**Crystals that contain nickel: degree of spin polarisation near the Fermi level, maximum atomic spin moment and density of states near the Fermi level**

The degree of spin polarisation near the Fermi level, maximum atomic spin moment and density of states near the Fermi level given here for 7 crystals that contain nickel are results of PBE calculations carried out with VASP.

```json
[
  {"crystal": "CoNiCu", "structure": "Fmm2", "degree of spin polarisation (%)": 72, "max. spin moment of an atom (μB)": 1.72, "DOS within 0.2 eV of the Fermi level (states/eV per atom)": 1.252},
  {"crystal": "Al5Co3Ni2", "structure": "P-6m2", "degree of spin polarisation (%)": 58, "max. spin moment of an atom (μB)": 1.80, "DOS within 0.2 eV of the Fermi level (states/eV per atom)": 0.887},
  {"crystal": "MnFeNi4Pt2", "structure": "Pmm2", "degree of spin polarisation (%)": 33, "max. spin moment of an atom (μB)": 3.56, "DOS within 0.2 eV of the Fermi level (states/eV per atom)": 0.699},
  {"crystal": "Fe3Ni3Pt2", "structure": "Pmmm", "degree of spin polarisation (%)": 49, "max. spin moment of an atom (μB)": 2.94, "DOS within 0.2 eV of the Fermi level (states/eV per atom)": 0.696},
  {"crystal": "Co2Ni2PtSi3", "structure": "Pm", "degree of spin polarisation (%)": 17, "max. spin moment of an atom (μB)": 0.82, "DOS within 0.2 eV of the Fermi level (states/eV per atom)": 0.681},
  {"crystal": "CoNi2PtB2", "structure": "Fmm2", "degree of spin polarisation (%)": 10, "max. spin moment of an atom (μB)": 0.92, "DOS within 0.2 eV of the Fermi level (states/eV per atom)": 0.638},
  {"crystal": "MnGaNiPt", "structure": "F-43m", "degree of spin polarisation (%)": 30, "max. spin moment of an atom (μB)": 3.60, "DOS within 0.2 eV of the Fermi level (states/eV per atom)": 0.624}
]
```

Among the crystals listed, the density of states near the Fermi level is highest for CoNiCu at 1.252 states/eV per atom and lowest for MnGaNiPt at 0.624 states/eV per atom. Crystals with a higher density of states near the Fermi level tend to have a higher degree of spin polarisation near the Fermi level as well. An exception is MnFeNi4Pt2: its density of states near the Fermi level is higher than that of Fe3Ni3Pt2 (0.699 states/eV per atom against 0.696 states/eV per atom), yet its degree of spin polarisation near the Fermi level is lower (33 % against 49 %). For the 4 crystals that contain cobalt, the density of states near the Fermi level averages 0.865 states/eV per atom. The remaining crystals average 0.673 states/eV per atom.